Table of band gap and ionisation energy for films with (010) faces

We calculated the band gap and ionisation energy of 10 films with (010) faces with RPBE, using GPAW, and the results are given below. All structures had first been relaxed with PBE.

| crystal | crystal structure | film | band gap (eV) | ionisation energy (eV) |
|---|---|---|---|---|
| ZrHfO4(010) | Pmmn | 5.4 Å | 2.61 | 4.733 |
| ZnSiN2(010) | Pna2_1 | 9.5 Å | 2.47 | 5.944 |
| SiO2(010) | Cc | 8.8 Å | 1.84 | 6.127 |
| HfO2(010) | P2_1/c | 5.2 Å | 1.82 | 3.756 |
| Al2Ga2AsP3(010) | Cm | 7.8 Å | 1.78 | 5.546 |
| SnSiO4(010) | Cmmm | 6.5 Å | 1.63 | 7.374 |
| Ga3AsP2(010) | Imm2 | 17.8 Å | 1.06 | 5.062 |
| Ge3TeSeS(010) | Cm | 8.0 Å | 0.99 | 4.875 |
| Ge2Sn2Te3Se(010) | Cm | 4.3 Å | 0.85 | 4.420 |
| Al5GaAs4P2(010) | Cm | 6.0 Å | 0.37 | 5.123 |

We saw no clear link between the ionisation energy and the band gap of these crystals. For ionisation energy, the extremes were SnSiO4(010) at 7.374 eV and HfO2(010) at 3.756 eV. The mean ionisation energy was 6.482 eV for the 3 crystals that contain silicon, against 4.788 eV for the rest.